# Calculated elastic constant C12, mean nearest-neighbour distance and Young's modulus of crystals that contain tin

Calculated elastic constant C12, mean nearest-neighbour distance and Young's modulus (method rev-vdW-DF2, code VASP) are tabulated for 18 crystals that contain tin.

| crystal | C12 (GPa) | mean nearest-neighbour distance (Å) | Young's modulus (GPa) |
|---|---|---|---|
| Al2CdSnO6 (P-3m1) | 111.85 | 1.926 | 119.0 |
| SiSnC2 (P-6m2) | 171.48 | 1.955 | 90.8 |
| SnO (P4/nmm) | 83.96 | 2.246 | 60.7 |
| SnPbO2 (P4/nmm) | 72.26 | 2.279 | 45.9 |
| ZnSnS2 (R3m) | 28.64 | 2.442 | 38.3 |
| HfSnS4 (P3m1) | 29.75 | 2.567 | 55.1 |
| SnS2 (R-3m) | 29.00 | 2.593 | 51.0 |
| HgSnS2 (R3m) | 28.69 | 2.607 | 22.1 |
| HfSnSe2S2 (P-3m1) | 28.58 | 2.636 | 57.3 |
| SnSeS (P-3m1) | 30.55 | 2.654 | 49.4 |
| SnSeS (P3m1) | 30.01 | 2.657 | 49.2 |
| WSnSe4 (P-6m2) | 26.65 | 2.658 | 43.5 |
| LiPd2Sn (Heusler) | 112.84 | 2.730 | 65.1 |
| GeSnTeS (R3m) | 23.28 | 2.806 | 60.6 |
| SnPbCl4 (R-3m) | 17.56 | 2.900 | 20.3 |
| SnBr2 (CdI2 type) | 10.87 | 3.013 | 19.4 |
| SnPbBr4 (R-3m) | 12.18 | 3.035 | 18.3 |
| Sn2TeSe (P4/mmm) | 50.30 | 3.105 | 69.5 |

The Young's modulus follows the elastic constant C12 in most cases: a higher elastic constant C12, a higher Young's modulus. SnPbO2 has a higher elastic constant C12 than GeSnTeS, 72.26 GPa against 23.28 GPa, but a lower Young's modulus, 45.9 GPa against 60.6 GPa. This runs against the trend. These calculations do not show whether all of these crystals can be made. Some exist only on paper.